# Degrees of spin polarisation near the Fermi level of crystals of four elements

We start from a table of 16 crystals of four elements. The columns give the degrees of spin polarisation near the Fermi level, which were obtained from revPBE calculations run in FLEUR. The atomic positions and cell shapes were taken from a relaxation with PBE. The mean atomic mass listed here follows from the formula and does not depend on the calculations.

| crystal | structure | mean atomic mass (u) | degree of spin polarisation (%) |
|---|---|---|---|
| TiCrCN | P4/mmm | 31 | 54 |
| Mn4AlGaB4 | C2/m | 36 | 38 |
| Ba2TaFeO6 | P4/mmm | 61 | 60 |
| Ti2CrWN4 | P-3m1 | 48 | 13 |
| Co3NiPdPt | Pmm2 | 89 | 73 |
| MnCo2RuGe2 | P-3m1 | 70 | 69 |
| Mn3NiPdPt | Pmm2 | 88 | 34 |
| Fe3NiPdPt | Pmm2 | 88 | 47 |
| FeNiPdPt | Cmmm | 104 | 53 |
| Al4CoNi2Ru | R-3m | 48 | 13 |
| Zr2VCN2 | Immm | 46 | 31 |
| MnCo2RuPb2 | P-3m1 | 115 | 17 |
| Sr2RuSnO6 | C2/m | 49 | 100 |
| Ba2CaOsO6 | Fm-3m | 60 | 90 |
| Nb2CrWN4 | P-3m1 | 60 | 5 |
| CrMoCN | R3m | 43 | 14 |

Reading down the degree of spin polarisation near the Fermi level column, Sr2RuSnO6 has the highest value at 100 %, and Nb2CrWN4 has the lowest at 5 %. There is no obvious tendency linking mean atomic mass and degree of spin polarisation near the Fermi level among these crystals.